The table below lists 11 films with (11-20) faces with their maximum atomic spin moment and work function, all calculated with LDA in SIESTA. Before these calculations, the structures had been relaxed with PBE.

```
crystal,crystal structure,film,max. spin moment of an atom (μB),work function (eV)
FePd(11-20),R-3m,5.4 Å,3.1,4.537
MnAlNi(11-20),P6_3/mmc,4.1 Å,3.3,4.674
Ni2Cu(11-20),CdI2 type,5.0 Å,0.6,4.388
CrSi(11-20),P6_3/mmc,4.2 Å,2.3,4.951
FeSe(11-20),NiAs type,5.7 Å,2.4,4.956
CoPd(11-20),R-3m,8.0 Å,2.0,4.760
MgNiO2(11-20),R-3m,6.0 Å,1.4,4.376
FeNiPt(11-20),P3m1,6.7 Å,3.1,4.606
NaCrSe2(11-20),R-3m,5.7 Å,3.2,4.184
CrAgTe2(11-20),R3m,6.2 Å,3.6,5.091
NaCrSeS(11-20),R3m,3.7 Å,2.9,4.120
```

CrAgTe2(11-20) has the largest maximum atomic spin moment in the table at 3.6 μB, and Ni2Cu(11-20) the smallest maximum atomic spin moment at 0.6 μB. In this table the maximum atomic spin moment and the work function show no clear relation.